Below are the mean nearest-neighbour distance and Drude plasma energy of 8 crystals that contain tin. The values are results of r2SCAN calculations carried out with the unnamed code.

```
crystal            mean nearest-neighbour distance (Å)  Drude plasma energy (eV)
Ni3Sn2Sb (P6/mmm)                                2.620                      5.23
PdPtSn2 (P-3m1)                                  2.741                      7.24
NiAuSn2 (P-3m1)                                  2.635                      6.44
CoAuSn2 (P-3m1)                                  2.615                      5.92
InCuSn2 (P-6m2)                                  2.881                      7.86
InAu2SnSb (P3m1)                                 2.810                      7.55
In2Ni3Sn (P6/mmm)                                2.609                      5.08
CuAuSn (R-3m)                                    2.603                      7.21
```

The mean nearest-neighbour distance is largest for InCuSn2 (2.881 Å) and smallest for CuAuSn (2.603 Å). The mean nearest-neighbour distance and the Drude plasma energy tend to increase together: crystals with a larger mean nearest-neighbour distance mostly have a higher Drude plasma energy. The trend is broken by Ni3Sn2Sb and CuAuSn. With 2.620 Å, Ni3Sn2Sb has a larger mean nearest-neighbour distance than CuAuSn with 2.603 Å, but the Drude plasma energy of Ni3Sn2Sb (5.23 eV) is lower than that of CuAuSn (7.21 eV). The mean nearest-neighbour distance of In2Ni3Sn is 2.609 Å and that of CuAuSn is 2.603 Å, almost equal. Their Drude plasma energies differ clearly, 5.08 eV against 7.21 eV.